For this exercise we calculated the band gaps of 21 crystals of four elements with HSE06@PBE, using GPAW 26.7.0, and collected the results in the table. We did not relax the structures again, since they had already been relaxed with r2SCAN. Mind that the mean atomic mass was not calculated in the same sense as the other columns: it is fixed by the chemical formula.

| crystal | mean atomic mass (u) | band gap (eV) |
|---|---|---|
| InBi3Te5Se (Cm) | 146 | 0.8 |
| Al3GaIn2Sb6 (Cm) | 93 | 1.0 |
| AlIn3BP5 (Cm) | 54 | 1.2 |
| Al6GaAs6N (Cm) | 50 | 1.4 |
| Ba2GeTe2Se2 (P2_1/m) | 109 | 1.6 |
| NaLiY2Te4 (Cm) | 90 | 1.6 |
| MgCd7Se2S6 (P3m1) | 73 | 1.6 |
| Mg4Cd4Te5Se3 (Pm) | 89 | 1.9 |
| Sr2Ca2As2O (I4/mmm) | 60 | 2.1 |
| Mg3CdSe2S2 (Pm) | 51 | 2.9 |
| SiGe4SnN8 (Pm) | 39 | 3.3 |
| Sr2LiReO6 (Fm-3m) | 46 | 3.4 |
| HfGa2MoO8 (Cm) | 45 | 3.4 |
| Zn2SiSnO6 (R3) | 37 | 4.0 |
| Zn2SiSnO6 (P2_1/c) | 37 | 4.1 |
| SiGeSn2O8 (C2) | 39 | 4.5 |
| CaZr2PbO6 (I-42m) | 53 | 4.5 |
| Cs3BiAs2F18 (P-3) | 46 | 5.5 |
| Ca2TaInO6 (I4/m) | 47 | 5.7 |
| Cs2SiCl2F4 (I4/mmm) | 49 | 7.0 |
| CaLi2SiO4 (I-42m) | 18 | 7.2 |

In most cases, the crystal with the larger band gap has the lower mean atomic mass. Compare Cs2SiCl2F4 with Zn2SiSnO6 (R3). Although Cs2SiCl2F4 has the larger band gap of the two (7.0 eV against 4.0 eV), its mean atomic mass of 49 u is higher than the 37 u of Zn2SiSnO6 (R3).

One more exception: the band gap is larger for CaZr2PbO6 (4.5 eV) than for SiGe4SnN8 (3.3 eV), but the mean atomic mass of CaZr2PbO6, 53 u, is higher than the 39 u found for SiGe4SnN8. The band gap ranges from 0.8 eV for InBi3Te5Se to 7.2 eV for CaLi2SiO4.